Calculated formation energy, minimum direct gap and volume per atom of crystals of four elements

The following table gathers calculated values of the formation energy, minimum direct gap and volume per atom for 14 crystals of four elements. All of them come from PBEsol calculations carried out in SIESTA 5.4.2.

| crystal | structure | formation energy (eV/atom) | minimum direct gap (eV) | volume per atom (Å³) |
|---|---|---|---|---|
| KBa4Sb3O | I4/mcm | −1.4665 | 1.1 | 35.296 |
| CsLaAsCl | R3m | −1.6265 | 1.6 | 34.684 |
| AlIn3As2P2 | R3m | −0.2473 | 0.4 | 25.747 |
| MgCd2SeS2 | P3m1 | −0.8673 | 1.1 | 25.454 |
| GaIn2AsP2 | P3m1 | −0.2444 | 0.4 | 24.999 |
| HfPt2SnS8 | C2/m | −0.8030 | 0.7 | 20.863 |
| Sr2TaBiO6 | I4/m | −2.7049 | 2.7 | 14.744 |
| RbHSO4 | P2_1/c | −1.6194 | 5.7 | 14.059 |
| Ba2ZrTiO6 | Pmm2 | −3.4228 | 2.7 | 13.819 |
| ScNbPb2O6 | P4/mmm | −2.4335 | 1.3 | 13.355 |
| Sr2ZrTiO6 | I4/m | −3.5356 | 2.7 | 12.729 |
| La2MgSiO6 | R-3 | −3.3509 | 4.1 | 11.039 |
| LuAl2BiO6 | P4/mmm | −2.6865 | 2.9 | 10.264 |
| YScAl2O6 | Imm2 | −3.4358 | 3.8 | 9.826 |

Although CsLaAsCl and RbHSO4 share nearly the same formation energy (−1.6265 eV/atom versus −1.6194 eV/atom), they differ clearly in minimum direct gap, at 1.6 eV and 5.7 eV. Crystals with a higher formation energy mostly show a smaller minimum direct gap, even if a few do not follow this pattern. One exception is RbHSO4: its formation energy of −1.6194 eV/atom is higher than that of Ba2ZrTiO6 (−3.4228 eV/atom), but its minimum direct gap, 5.7 eV, is larger than the 2.7 eV of Ba2ZrTiO6. For the 9 crystals that contain oxygen, the minimum direct gap averages 3.0 eV. The other crystals in the table average 0.8 eV.